For 14 films with (11-20) faces that contain carbon, the mean nearest-neighbour distance and surface energy come from calculations with PBE in the unnamed code. The table collects them.

```json
[
  {"crystal": "MoC(11-20)", "crystal structure": "WC type", "film": "8.7 Å", "mean nearest-neighbour distance (Å)": 2.128, "surface energy (J/m²)": 3.3},
  {"crystal": "Nb2WCN2(11-20)", "crystal structure": "P3m1", "film": "7.4 Å", "mean nearest-neighbour distance (Å)": 2.126, "surface energy (J/m²)": 3.0},
  {"crystal": "HfVWC3(11-20)", "crystal structure": "P3m1", "film": "6.3 Å", "mean nearest-neighbour distance (Å)": 2.031, "surface energy (J/m²)": 2.8},
  {"crystal": "Nb2CN(11-20)", "crystal structure": "R-3m", "film": "4.7 Å", "mean nearest-neighbour distance (Å)": 2.149, "surface energy (J/m²)": 2.7},
  {"crystal": "TaNbCN(11-20)", "crystal structure": "R3m", "film": "6.3 Å", "mean nearest-neighbour distance (Å)": 2.093, "surface energy (J/m²)": 2.7},
  {"crystal": "TaMoCN(11-20)", "crystal structure": "P3m1", "film": "5.9 Å", "mean nearest-neighbour distance (Å)": 2.073, "surface energy (J/m²)": 2.4},
  {"crystal": "WSiC2(11-20)", "crystal structure": "P6_3mc", "film": "6.2 Å", "mean nearest-neighbour distance (Å)": 1.892, "surface energy (J/m²)": 1.9},
  {"crystal": "GeC(11-20)", "crystal structure": "R-3m", "film": "9.8 Å", "mean nearest-neighbour distance (Å)": 1.738, "surface energy (J/m²)": 1.3},
  {"crystal": "Al4SiC2(11-20)", "crystal structure": "R-3m", "film": "8.9 Å", "mean nearest-neighbour distance (Å)": 2.049, "surface energy (J/m²)": 1.1},
  {"crystal": "SiGe6C(11-20)", "crystal structure": "P3m1", "film": "9.6 Å", "mean nearest-neighbour distance (Å)": 2.264, "surface energy (J/m²)": 0.6},
  {"crystal": "GePb3C2(11-20)", "crystal structure": "P3m1", "film": "8.0 Å", "mean nearest-neighbour distance (Å)": 2.325, "surface energy (J/m²)": 0.5},
  {"crystal": "Ge2Sn3C(11-20)", "crystal structure": "P3m1", "film": "8.3 Å", "mean nearest-neighbour distance (Å)": 2.431, "surface energy (J/m²)": 0.5},
  {"crystal": "Si2GeC(11-20)", "crystal structure": "P3m1", "film": "3.5 Å", "mean nearest-neighbour distance (Å)": 1.933, "surface energy (J/m²)": 0.3},
  {"crystal": "Ge3C(11-20)", "crystal structure": "P-6m2", "film": "7.3 Å", "mean nearest-neighbour distance (Å)": 2.117, "surface energy (J/m²)": -0.1}
]
```

The data give no clear trend between the surface energy and the mean nearest-neighbour distance. Of the crystals in the table, 6 contain germanium. They average 0.5 J/m² in surface energy. The remaining crystals average 2.5 J/m². The highest surface energy belongs to MoC(11-20), at 3.3 J/m². The lowest belongs to Ge3C(11-20), at -0.1 J/m².